## Table of elastic constant C12, birefringence and formation energy for crystals of three elements

Using VASP with PBE, we calculated the elastic constant C12, birefringence and formation energy of 9 crystals of three elements. Here are the numbers.

```json
[
  {"crystal": "KNaO", "structure": "half-Heusler", "C12 (GPa)": 13.2, "birefringence, extraordinary less ordinary index": 0.00, "formation energy (eV/atom)": -1.044},
  {"crystal": "B4PN3", "structure": "P-43m", "C12 (GPa)": 133.4, "birefringence, extraordinary less ordinary index": 0.00, "formation energy (eV/atom)": -0.533},
  {"crystal": "ZrHfO4", "structure": "P-4m2", "C12 (GPa)": 220.6, "birefringence, extraordinary less ordinary index": -0.14, "formation energy (eV/atom)": -3.467},
  {"crystal": "YAlO3", "structure": "R32", "C12 (GPa)": 144.9, "birefringence, extraordinary less ordinary index": -0.08, "formation energy (eV/atom)": -3.114},
  {"crystal": "SiSn3C4", "structure": "P-43m", "C12 (GPa)": 97.3, "birefringence, extraordinary less ordinary index": 0.00, "formation energy (eV/atom)": 0.565},
  {"crystal": "TiNiSi", "structure": "half-Heusler", "C12 (GPa)": 102.5, "birefringence, extraordinary less ordinary index": 0.00, "formation energy (eV/atom)": -0.761},
  {"crystal": "Na3LiBr4", "structure": "P-43m", "C12 (GPa)": 13.8, "birefringence, extraordinary less ordinary index": 0.00, "formation energy (eV/atom)": -1.596},
  {"crystal": "Ta2Zn2O7", "structure": "Fd-3m", "C12 (GPa)": 85.5, "birefringence, extraordinary less ordinary index": 0.00, "formation energy (eV/atom)": -2.169},
  {"crystal": "NaLuO2", "structure": "I4_1/amd", "C12 (GPa)": 83.2, "birefringence, extraordinary less ordinary index": 0.02, "formation energy (eV/atom)": -2.882}
]
```

The elastic constant C12 is highest for ZrHfO4 (220.6 GPa) and lowest for KNaO (13.2 GPa). The birefringence and the elastic constant C12 mostly move in opposite directions here. A crystal with a higher birefringence usually has a lower elastic constant C12. For NaLuO2 against KNaO it works the other way: the higher birefringence belongs to NaLuO2 (0.02 against 0.00), but the elastic constant C12 of NaLuO2 is higher (83.2 GPa against 13.2 GPa). Among the 3 crystals that contain sodium, the mean elastic constant C12 comes to 36.7 GPa. The other crystals reach a mean of 130.7 GPa.